The following table reports calculated maximum atomic spin moment and density of states near the Fermi level for 11 point defects in crystals that contain copper. The calculations were made with PBE, and FLEUR MaX-R8.1 was used throughout. All structures used here were first relaxed with PBEsol.

| crystal | crystal structure | defect | max. spin moment of an atom (μB) | DOS within 0.4 eV of the Fermi level (states/eV per atom) |
|---|---|---|---|---|
| CoCuPt | P3m1 | 25% Ag | 1.80 | 0.94 |
| CoCuPt2 | Pmmm | 25% Pd | 1.99 | 0.94 |
| Co2CuAg | P-6m2 | 25% Au | 1.78 | 0.87 |
| Co2Cu | P-3m1 | 12.5% Fe | 2.27 | 0.86 |
| Co9Cu5 | P3m1 | 11.1% Fe | 2.29 | 0.84 |
| CoCu2Pt3 | P3m1 | 16.7% Ir | 1.88 | 0.83 |
| AlFeCu3Pd3 | P-4m2 | 16.7% Ga | 3.10 | 0.62 |
| Mn3CuAs2 | P4mm | 25% P | 3.07 | 0.60 |
| Ni2CuO4 | spinel | 25% Pd | 0.61 | 0.46 |
| Cu | fcc | Mn-doped, cell of 27 atoms | 3.47 | 0.33 |
| ZnCu | CsCl type | 25% Fe | 1.21 | 0.32 |

The values of the maximum atomic spin moment and those of the density of states near the Fermi level vary independently of one another, as far as this table shows. A mean density of states near the Fermi level of 0.88 states/eV per atom is found for the 6 crystals that contain cobalt, and one of 0.47 states/eV per atom for all other crystals in the table.